## Bulk modulus, elastic constant C44 and lattice parameter a for a set of crystals of space group P-4m2 that contain antimony

The following table gives the calculated bulk modulus, elastic constant C44 and lattice parameter a for each of 14 crystals of space group P-4m2 that contain antimony. All values were obtained with PBE in the unnamed code.

```
crystal     bulk modulus (GPa)  C44 (GPa)   a (Å)
In6BiSb5                    36         24  4.7197
InAuSb2                     44          8  4.6316
InAlSb2                     43         30  4.5423
GaInSb2                     40         29  4.5395
Al2GaTlSb4                  42         30  4.4855
Al2GaInSb4                  45         33  4.4671
In2SbP                      46         30  4.4450
Al6BiSb5                    48         35  4.4287
Ga6BiSb5                    43         34  4.4243
AlGa3Sb4                    45         35  4.4021
GaAlSb2                     47         36  4.4013
TiAl2GaSb4                  47         15  4.3900
Al2SbAs                     57         42  4.2262
InBSb2                      55         34  4.1100
```

The bulk modulus is highest for Al2SbAs, which reaches 57 GPa, and lowest for In6BiSb5, which has 36 GPa. A general tendency may be observed here: the higher the bulk modulus, the smaller, as a rule, the lattice parameter a. The tendency does not hold in every case. Compare InAuSb2 and Al2GaTlSb4: the former has the higher bulk modulus (44 GPa against 42 GPa), but its lattice parameter a is larger (4.6316 Å against 4.4855 Å). Consider the series Al6BiSb5 48 GPa, Ga6BiSb5 43 GPa, In6BiSb5 36 GPa. Only one element is exchanged, moving down a group, and the bulk modulus decreases with every step.